Density of states near the Fermi level, maximum shift of a host atom and defect formation energy for a set of point defects in crystals that contain molybdenum

With r2SCAN in VASP 6.6.1, the density of states near the Fermi level, maximum shift of a host atom and defect formation energy were calculated for 14 point defects in crystals that contain molybdenum. The table collects the results.

| crystal | crystal structure | defect | DOS within 0.4 eV of the Fermi level (states/eV per atom) | max. shift of a host atom (Å) | defect formation energy (eV) |
|---|---|---|---|---|---|
| Nb3MoN4 | P-6m2 | Mo-on-Nb antisite (site 2 of 2), cell of 32 atoms | 0.4 | 0.02 | 2.049 |
| NbMo2 | CdI2 type | Mo-on-Nb antisite, cell of 27 atoms | 0.5 | 0.03 | −0.144 |
| TaWMo2C4 | P3m1 | C vacancy (next to 6 Mo), cell of 31 atoms | 0.3 | 0.05 | 2.018 |
| AlFe2Mo | I4/mmm | Al vacancy, cell of 31 atoms | 0.6 | 0.08 | 3.301 |
| MoB2 | R-3m | Mo vacancy, cell of 23 atoms | 0.3 | 0.08 | 3.356 |
| Ta2WMoP4 | Cm | P vacancy (next to 1 Mo, 2 Ta and 3 W), cell of 23 atoms | 0.5 | 0.09 | 3.683 |
| AlMoB | Cmcm | B vacancy, cell of 29 atoms | 0.2 | 0.10 | 1.207 |
| TiAl6Mo | C2/m | Al vacancy (next to 8 Al, 2 Mo and 2 Ti), cell of 23 atoms | 0.4 | 0.10 | 1.918 |
| W2MoSi6 | Fmmm | Si vacancy (next to 3 Mo, 5 Si and 2 W), cell of 26 atoms | 0.3 | 0.11 | 2.805 |
| W3MoSi6Ge2 | Pm | Si vacancy (next to 1 Mo, 5 Si and 4 W), cell of 23 atoms | 0.4 | 0.14 | 2.817 |
| Hf2Mo2C3 | R3m | Hf vacancy (3-fold site), cell of 27 atoms | 0.4 | 0.17 | 4.014 |
| WMoSiC | P3m1 | W vacancy, cell of 35 atoms | 0.5 | 0.18 | 3.081 |
| VMo3N4 | P-3m1 | Mo vacancy (site 1 of 2), cell of 31 atoms | 0.4 | 0.19 | 1.766 |
| Ti2NbMoN4 | P-3m1 | Mo vacancy, cell of 31 atoms | 0.6 | 0.20 | 2.497 |

Of all entries, the Mo vacancy in Ti2NbMoN4 has the largest maximum shift of a host atom (0.20 Å) and the Mo-on-Nb antisite in Nb3MoN4 the smallest (0.02 Å). As far as this table goes, maximum shift of a host atom does not follow density of states near the Fermi level in any clear way.

Defect energies refer to atoms exchanged with the pure elements, and every defect is neutral.